# Maximum zone-centre phonon frequency without LO shift, bulk modulus and density of crystals of space group P4/mmm

For 15 crystals of space group P4/mmm we calculated the maximum zone-centre phonon frequency without LO shift, bulk modulus and density with PBEsol, using VASP 6.6.1, and the results are collected in the following table.

```
crystal    max. phonon at Γ, no LO shift (cm⁻¹)  bulk modulus (GPa)  density (g/cm³)
HfMoC2                                    693.1              302.44             11.2
Ba2ZrNbO6                                 648.4              173.08              6.5
Ti2TaRu3                                  313.6              245.39             11.0
TiMo3                                     309.8              231.29              9.1
RbCu4S3                                   296.2               52.15              5.2
TiAl3                                     288.9               95.70              3.3
NbVMo2                                    284.3              235.40              9.2
TaCo6W                                    281.4              290.75             13.1
MgAl                                      280.9               57.72              2.3
NiSi                                      271.3              195.91              6.6
VIr                                       248.1              302.07             15.0
TiNbRu6                                   236.6              286.26             11.1
NiAg2Rh                                   234.2              171.49             11.0
Sc2ZnPb                                   221.8               72.95              7.3
Pb2TeS                                     95.7               51.26              8.0
```

The density spans from 2.3 g/cm³ for MgAl to 15.0 g/cm³ for VIr. As a rule of thumb for this table, the bulk modulus is higher in crystals whose density is higher. The tendency does not hold everywhere. Compare Pb2TeS and TiAl3: the density is 8.0 g/cm³ for Pb2TeS and 3.3 g/cm³ for TiAl3, while the bulk modulus is 51.26 GPa for Pb2TeS and 95.70 GPa for TiAl3, so the bulk modulus of Pb2TeS is lower.